## Substitution energy and distance to the site's neighbours of tantalum-doped crystals that contain carbon

Calculated values of substitution energy and distance to the site's neighbours are reported here for 21 tantalum-doped crystals that contain carbon. They were obtained with UPET at the PET-OMat-S level.

```
crystal    crystal structure                      defect  substitution energy (eV)  mean distance to neighbours (Å)
HfNb2CN2               P-3m1  Ta-doped, cell of 24 atoms                     1.876                             2.23
Zr2Hf2CN3               R-3m  Ta-doped, cell of 32 atoms                     1.762                             2.25
Hf3C2N                  Immm  Ta-doped, cell of 30 atoms                     1.020                             2.27
Hf4C3N                 Pm-3m  Ta-doped, cell of 32 atoms                     0.582                             2.27
Zr4WC5                  R-3m  Ta-doped, cell of 40 atoms                     0.481                             2.26
TiSi2C3                 P3m1  Ta-doped, cell of 48 atoms                     0.386                             2.03
Hf4CN                   Cmmm  Ta-doped, cell of 24 atoms                     0.154                             2.20
Ti2AlC              P6_3/mmc  Ta-doped, cell of 32 atoms                     0.149                             2.14
ZrC                rock salt  Ta-doped, cell of 32 atoms                     0.140                             2.29
TiSiC2                  P3m1  Ta-doped, cell of 36 atoms                     0.071                             2.03
ZrSiC2                P6_3mc  Ta-doped, cell of 32 atoms                     0.033                             2.04
Nb2PC               P6_3/mmc  Ta-doped, cell of 32 atoms                    −0.043                             2.21
Hf2Nb2CN3                 Pm  Ta-doped, cell of 32 atoms                    −0.076                             2.24
ZrHf2BC2                P3m1  Ta-doped, cell of 24 atoms                    −0.127                             2.32
TiC                rock salt  Ta-doped, cell of 32 atoms                    −0.165                             2.19
Zr2BC                   R-3m  Ta-doped, cell of 28 atoms                    −0.167                             2.32
HfNbCN                   R3m  Ta-doped, cell of 28 atoms                    −0.205                             2.24
NbWSi3C5                P3m1  Ta-doped, cell of 40 atoms                    −0.242                             2.09
NbSiC2                  P3m1  Ta-doped, cell of 32 atoms                    −0.260                             2.08
NbC                rock salt  Ta-doped, cell of 32 atoms                    −0.288                             2.23
HfTiC2                  R-3m  Ta-doped, cell of 28 atoms                    −0.315                             2.22
```

For the crystals considered here, knowing the substitution energy gives little indication of the distance to the site's neighbours. The mean substitution energy is 0.730 eV for the 7 crystals that contain nitrogen and −0.025 eV for those that do not.